## Calculated lattice parameter b, lattice parameter a and density of states near the Fermi level of crystals of space group Imm2 that contain nitrogen

For 8 crystals of space group Imm2 that contain nitrogen, we calculated lattice parameter b, lattice parameter a and density of states near the Fermi level with AM05 in SIESTA. The results are in the table.

```
crystal    b (Å)   a (Å)  DOS within 0.2 eV of the Fermi level (states/eV per atom)
TiVMoN3    4.198  2.9333                                                      0.625
TiVWN3     4.195  2.9431                                                      0.604
TiTaVN3    4.236  2.9883                                                      0.557
AlIn2SbN2  4.008  3.3645                                                      0.211
TiCr3N2    3.982  3.9136                                                      0.623
TiMo3N2    4.227  4.2093                                                      0.386
TiNb3N2    4.372  4.2278                                                      0.750
TiW3N2     4.235  4.2341                                                      0.358
```

The highest density of states near the Fermi level is found for TiNb3N2 (0.750 states/eV per atom), the lowest density of states near the Fermi level for AlIn2SbN2 (0.211 states/eV per atom). Sorted by density of states near the Fermi level, the crystals show no clear pattern in lattice parameter a. Compare TiVMoN3 and TiCr3N2. Their density of states near the Fermi level is almost the same, 0.625 states/eV per atom and 0.623 states/eV per atom, but the lattice parameter a differs: 2.9333 Å against 3.9136 Å. The series TiCr3N2 0.623 states/eV per atom, TiMo3N2 0.386 states/eV per atom, TiW3N2 0.358 states/eV per atom shows the density of states near the Fermi level decreasing steadily down the group.